## Table of net spin moments per atom for crystals of two elements

Using GPAW, the net spin moments per atom of 20 crystals of two elements were calculated with LDA. The results are tabulated below. The crystal structures had been relaxed beforehand with PBEsol. The mean atomic mass is derived from the chemical formula rather than from the calculations.

| crystal | mean atomic mass (u) | net moment per atom (μB) |
|---|---|---|
| Co3Ge2 (P-6m2) | 64.41 | 0.3 |
| CoNi (WC type) | 58.81 | 1.1 |
| CoSi (CsCl type) | 43.51 | 0.1 |
| ZrMn2 (P6_3/mmc) | 67.03 | 0.0 |
| CoNi (Fd-3m) | 58.81 | 1.1 |
| FeB2 (P6/mmm) | 25.82 | 0.2 |
| TiBr2 (fluorite) | 69.22 | 0.7 |
| CrSb2 (Pnn2) | 98.51 | 0.0 |
| MnP (Pnma) | 42.96 | 0.5 |
| Mn3Ge (Cu3Au type) | 59.36 | 1.2 |
| Mn3Pt (P-4m2) | 89.97 | 0.0 |
| Fe7Ru (Im-3m) | 61.50 | 2.0 |
| Co3Rh (P-6m2) | 69.93 | 1.3 |
| FeNi (R-3m) | 57.27 | 1.5 |
| MnGa4 (Im-3m) | 66.77 | 0.0 |
| NiAg (Cmmm) | 83.28 | 0.1 |
| Fe7W (Im-3m) | 71.84 | 1.7 |
| Fe3O4 (Fd-3m) | 33.08 | 0.6 |
| MnS (Cmc2_1) | 43.50 | 0.0 |
| FePd (R-3m) | 81.13 | 1.6 |

A mean net spin moment per atom of 1.3 μB is found for the 6 crystals that contain iron. For the others, the mean is 0.5 μB. No consistent tendency links the net spin moment per atom to the mean atomic mass among the listed crystals.